This table gives 16 crystals of space group C2/c that contain oxygen with their mean nearest-neighbour distance and effective electron mass, calculated in CP2K with PBE.

```
crystal,mean nearest-neighbour distance (Å),electron mass (mₑ)
AlCuSi2O6,1.666,0.63
ScCuSi2O6,1.686,0.79
BaNaCuO2,2.094,0.72
MgSiO3,1.713,0.42
BaCuAgO2,2.064,1.14
K2CO3,1.795,0.60
Li2ZrO3,2.092,0.75
Cs4SnO4,2.427,0.52
Al2Ge2O7,1.762,0.38
GaCuSi2O6,1.677,0.63
SiO2,1.624,0.55
LaTaO4,1.982,1.10
SnO2,1.993,0.29
ScAuO3,2.037,1.22
Zr3HfO8,2.062,0.87
AgBiO2,2.279,0.47
```

Effective electron mass is largest for ScAuO3 (1.22 mₑ) and smallest for SnO2 (0.29 mₑ). Effective electron mass and mean nearest-neighbour distance are not clearly related here.